# Results for point defects in crystals that contain nitrogen: density of states near the Fermi level and substitution energy

The table lists density of states near the Fermi level and substitution energy for 13 point defects in crystals that contain nitrogen. All values were calculated with PBEsol in Quantum ESPRESSO.

```
crystal    crystal structure                      defect  DOS within 0.4 eV of the Fermi level (states/eV per atom)  substitution energy (eV)
Zr2N                P4_2/mnm  Se-doped, cell of 24 atoms                                                      0.493                     3.059
Nb2Cr2CN                P4mm   W-doped, cell of 24 atoms                                                      0.442                     1.027
ZrTiNbN3                I4mm   V-doped, cell of 30 atoms                                                      0.417                     1.660
TaNb2CN2                I4mm   S-doped, cell of 30 atoms                                                      0.388                     1.889
TiMoN2                 P-3m1   C-doped, cell of 36 atoms                                                      0.386                     2.070
ZrHfTiN3                P3m1   F-doped, cell of 24 atoms                                                      0.369                     1.157
HfTiN2                P4/mmm  Bi-doped, cell of 32 atoms                                                      0.368                     8.547
Ti2CN                 P4/mmm  Se-doped, cell of 32 atoms                                                      0.347                     2.861
TiTaCN                   R3m   S-doped, cell of 28 atoms                                                      0.344                     2.409
AlInSbN                  R3m  Se-doped, cell of 28 atoms                                                      0.234                    -1.559
Ta2NbN3                P-62m  Bi-doped, cell of 36 atoms                                                      0.141                     7.383
Al2In4PN5                 Cm  Ga-doped, cell of 24 atoms                                                      0.062                     1.361
Ga4PN3                  P3m1  Zn-doped, cell of 32 atoms                                                      0.055                     0.032
```

The substitution energy and the density of states near the Fermi level show no clear relation here. Bi-doped HfTiN2 has the highest substitution energy in the table, 8.547 eV. Se-doped AlInSbN has the lowest substitution energy, -1.559 eV.